# Surface energy, band gap, density of states near the Fermi level and work function computed for a set of films that contain gallium

The table lists the surface energy, band gap, density of states near the Fermi level and work function of 7 films that contain gallium, calculated with PBEsol in VASP 6.6.1.

| crystal | crystal structure | film | surface energy (J/m²) | band gap (eV) | DOS within 0.2 eV of the Fermi level (states/eV per atom) | work function (eV) |
|---|---|---|---|---|---|---|
| TiGaNiRu(110) | P4mm | 4.3 Å | 1.84 | 0.000 | 0.76 | 4.6 |
| ZnGaNi2(110) | P4/mmm | 4.0 Å | 1.56 | 0.000 | 0.69 | 4.7 |
| TiGa3(100) | I4/mmm | 3.8 Å | 1.64 | 0.000 | 0.86 | 4.2 |
| Ga2Au(111) | antifluorite | 10.5 Å | 0.80 | 0.000 | 0.44 | 4.3 |
| Ti3Al2Ga(100) | C2/m | 12.6 Å | 2.28 | 0.000 | 1.09 | 4.0 |
| Ti2Ga(11-20) | P6_3/mmc | 9.0 Å | 2.01 | 0.000 | 1.37 | 4.4 |
| GaNi2As(100) | Pmn2_1 | 6.9 Å | 1.51 | 0.000 | 0.51 | 4.7 |

As a tendency, the density of states near the Fermi level increases with the surface energy. An exception appears when TiGaNiRu(110) is compared with TiGa3(100). With a surface energy of 1.84 J/m² against 1.64 J/m², TiGaNiRu(110) has the higher surface energy, while its density of states near the Fermi level (0.76 states/eV per atom) is lower than that of TiGa3(100) (0.86 states/eV per atom).